Using Quantum ESPRESSO 7.5 with PBEsol, I calculated the elastic constant C11, maximum zone-centre phonon frequency without LO shift and lattice parameter a of 17 crystals of space group I4/mmm that contain silicon, and these are the values.

<table>
<tr><th>crystal</th><th>C11 (GPa)</th><th>max. phonon at Γ, no LO shift (cm⁻¹)</th><th>a (Å)</th></tr>
<tr><td>ZrPd2Si2</td><td>222</td><td>531.67</td><td>3.908</td></tr>
<tr><td>ScCu2Si2</td><td>208</td><td>526.00</td><td>3.772</td></tr>
<tr><td>ZrNi2Si2</td><td>278</td><td>502.52</td><td>3.728</td></tr>
<tr><td>ZrFe2Si2</td><td>302</td><td>468.04</td><td>3.804</td></tr>
<tr><td>MoSi2</td><td>418</td><td>438.35</td><td>3.189</td></tr>
<tr><td>YCo2Si2</td><td>275</td><td>417.94</td><td>3.827</td></tr>
<tr><td>Ni2Si</td><td>233</td><td>415.66</td><td>3.624</td></tr>
<tr><td>LaIr2Si2</td><td>312</td><td>411.40</td><td>4.101</td></tr>
<tr><td>SrAg2Si2</td><td>147</td><td>406.52</td><td>4.339</td></tr>
<tr><td>YRu2Si2</td><td>276</td><td>402.09</td><td>4.135</td></tr>
<tr><td>LaRu2Si2</td><td>255</td><td>397.72</td><td>4.196</td></tr>
<tr><td>LaCo2Si2</td><td>247</td><td>388.78</td><td>3.925</td></tr>
<tr><td>BaZn2Si2</td><td>128</td><td>383.47</td><td>4.440</td></tr>
<tr><td>BaMg2Si2</td><td>107</td><td>362.34</td><td>4.608</td></tr>
<tr><td>LaRh2Si2</td><td>247</td><td>359.32</td><td>4.093</td></tr>
<tr><td>SrCu2Si2</td><td>186</td><td>348.02</td><td>4.135</td></tr>
<tr><td>LaNi2Si2</td><td>229</td><td>339.79</td><td>4.072</td></tr>
</table>

Crystals with a higher maximum zone-centre phonon frequency without LO shift mostly have a smaller lattice parameter a. SrAg2Si2 and LaNi2Si2 go against this. SrAg2Si2 has the higher maximum zone-centre phonon frequency without LO shift of the two (406.52 cm⁻¹ against 339.79 cm⁻¹), but its lattice parameter a of 4.339 Å is larger than the 4.072 Å of LaNi2Si2. The maximum zone-centre phonon frequency without LO shift ranges from 339.79 cm⁻¹ for LaNi2Si2 to 531.67 cm⁻¹ for ZrPd2Si2.